**Table of effective electron masses for crystals of space group I4_1/amd that contain oxygen**

The following table gives calculated values for 6 crystals of space group I4_1/amd that contain oxygen: the effective electron masses, obtained with PBE in FLEUR MaX-R8.1. Before these calculations, the structures had been relaxed with PBEsol. The mean atomic mass is simply worked out from the formula, not obtained from the calculations.

```
crystal	mean atomic mass (u)	electron mass (mₑ)
ZnCr2O4	33.3	0.9
ZrO2	41.1	0.6
TiO2	26.6	0.6
LiInO2	38.4	0.3
SnO2	50.2	0.2
LiBiO2	62.0	0.2
```

Crystals with a larger effective electron mass tend to have a lower mean atomic mass, though not without exception. Compare ZnCr2O4 with TiO2: the effective electron mass is larger for ZnCr2O4 (0.9 mₑ) than for TiO2 (0.6 mₑ), while the mean atomic mass of ZnCr2O4 (33.3 u) is higher than that of TiO2 (26.6 u). This is an exception to the tendency.